The table below lists the formation energy, lattice parameter b and volume per atom of 14 crystals of space group Pm that contain antimony, calculated with PBE in SIESTA 5.4.2. The mean atomic mass is not a result of the calculations but follows directly from the formula.

| crystal | formation energy (eV/atom) | mean atomic mass (u) | b (Å) | volume per atom (Å³) |
|---|---|---|---|---|
| BiSbTe2Se | -0.24 | 133.0 | 4.329 | 32.9 |
| Cu2Ag10Sn3Sb | 0.03 | 105.2 | 4.759 | 18.7 |
| In8Sb3As5 | -0.18 | 103.7 | 4.511 | 32.4 |
| Ga3InSb4 | -0.13 | 101.4 | 4.477 | 32.1 |
| Mg4AgBi2Sb3 | -0.07 | 98.8 | 4.928 | 29.7 |
| In8Sb3P5 | -0.14 | 89.9 | 4.403 | 30.3 |
| Ga3In3SbAs5 | -0.26 | 87.5 | 4.305 | 28.2 |
| Ni4CuAgSb2 | 0.05 | 81.2 | 4.310 | 14.7 |
| Al2Ga2Sb3As | -0.20 | 79.2 | 4.333 | 28.9 |
| Al2Ga2Sb3P | -0.20 | 73.7 | 4.288 | 28.0 |
| AlGa3SbAs2P | -0.32 | 67.3 | 4.134 | 25.0 |
| Al2Ga6Sb2AsP5 | -0.33 | 59.1 | 4.069 | 23.8 |
| Al4SbAs2P | -0.42 | 51.3 | 4.120 | 24.7 |
| TaNbSb2O10 | -1.89 | 48.4 | 3.955 | 14.6 |

At 4.928 Å, the lattice parameter b of Mg4AgBi2Sb3 is the largest in the table, while TaNbSb2O10 has the smallest, 3.955 Å. On the whole, the lattice parameter b follows the mean atomic mass, with a higher mean atomic mass usually accompanied by a larger lattice parameter b. For BiSbTe2Se and Mg4AgBi2Sb3, the tendency is reversed. Although BiSbTe2Se has the higher mean atomic mass (133.0 u against 98.8 u), its lattice parameter b of 4.329 Å is smaller than that of Mg4AgBi2Sb3, 4.928 Å. A further exception is found for Ga3In3SbAs5 and Al2Ga2Sb3As: Ga3In3SbAs5 has the higher mean atomic mass (87.5 u against 79.2 u), yet its lattice parameter b is smaller, at 4.305 Å compared with 4.333 Å for Al2Ga2Sb3As. A mean lattice parameter b of 4.666 Å holds for the 3 crystals that contain silver, against 4.266 Å for all others.